### Crystals that contain titanium: elastic constant C11, bulk modulus and Young's modulus

We calculated elastic constant C11, bulk modulus and Young's modulus for 11 crystals that contain titanium with rigid-ion Morse. LAMMPS 22 Jul 2025 was used for all runs. The results are listed below.

```
crystal               C11 (GPa)  bulk modulus (GPa)  Young's modulus (GPa)
TiSiO4 (P-42_1m)            398              258.56                    351
TiSi2SnO8 (I-4m2)           356              217.32                    226
TiZn2SiO6 (P4/mmm)          353              188.49                    260
MgTiO3 (R-3)                324              164.68                    204
TiNi2SnO6 (R3)              318              165.31                    201
Sr2ZrTiO6 (P4/mmm)          309              174.06                    246
TiCoNiSnO6 (R3)             307              156.22                    186
MgTiZnSnO6 (R3)             306              153.19                    179
Ca2TiSnO6 (P4/mmm)          302              166.71                    249
BaSr2TiSn2O9 (P-3m1)        286              158.26                    228
Ba3TiSn2O9 (P4/mmm)         254              156.39                    231
```

The bulk modulus ranges from 153.19 GPa for MgTiZnSnO6 to 258.56 GPa for TiSiO4. A higher elastic constant C11 tends to go with a higher bulk modulus. This is a tendency, not a strict rule. MgTiO3 and Sr2ZrTiO6 go against this tendency. MgTiO3 has the higher elastic constant C11 of the two (324 GPa against 309 GPa). Yet its bulk modulus is lower: 164.68 GPa against 174.06 GPa. TiCoNiSnO6 and Ca2TiSnO6 also break the trend. The elastic constant C11 is higher for TiCoNiSnO6: 307 GPa against 302 GPa. The bulk modulus of TiCoNiSnO6 is nevertheless lower than that of Ca2TiSnO6, at 156.22 GPa against 166.71 GPa.